# Computed degree of spin polarisation near the Fermi level, maximum atomic spin moment and density of states near the Fermi level for a set of crystals that contain holmium

Each row gives the calculated degree of spin polarisation near the Fermi level, maximum atomic spin moment and density of states near the Fermi level for one of 7 crystals that contain holmium. The calculations used PBEsol, run in VASP 6.6.1.

<table>
<tr><th>crystal</th><th>degree of spin polarisation (%)</th><th>max. spin moment of an atom (μB)</th><th>DOS within 0.2 eV of the Fermi level (states/eV per atom)</th></tr>
<tr><td>HoIr2Sn2 (I4/mmm)</td><td>75.4</td><td>3.440</td><td>1.4</td></tr>
<tr><td>Ho2ZnPd (P4/mmm)</td><td>82.0</td><td>3.520</td><td>3.8</td></tr>
<tr><td>HoBi (rock salt)</td><td>96.1</td><td>3.544</td><td>8.9</td></tr>
<tr><td>HoFe2Sn2 (I4/mmm)</td><td>58.4</td><td>3.551</td><td>1.7</td></tr>
<tr><td>HoScSb2 (R-3m)</td><td>95.5</td><td>3.576</td><td>4.5</td></tr>
<tr><td>HoNiSb (half-Heusler)</td><td>90.3</td><td>3.648</td><td>2.2</td></tr>
<tr><td>HoP (rock salt)</td><td>97.3</td><td>3.721</td><td>8.3</td></tr>
</table>

- The density of states near the Fermi level ranges from 1.4 states/eV per atom for HoIr2Sn2 to 8.9 states/eV per atom for HoBi.
- Crystals with a higher density of states near the Fermi level tend to have a higher degree of spin polarisation near the Fermi level as well.
- Ho2ZnPd and HoNiSb depart from this. Ho2ZnPd has the higher density of states near the Fermi level (3.8 states/eV per atom against 2.2 states/eV per atom), yet its degree of spin polarisation near the Fermi level is lower (82.0 % against 90.3 %).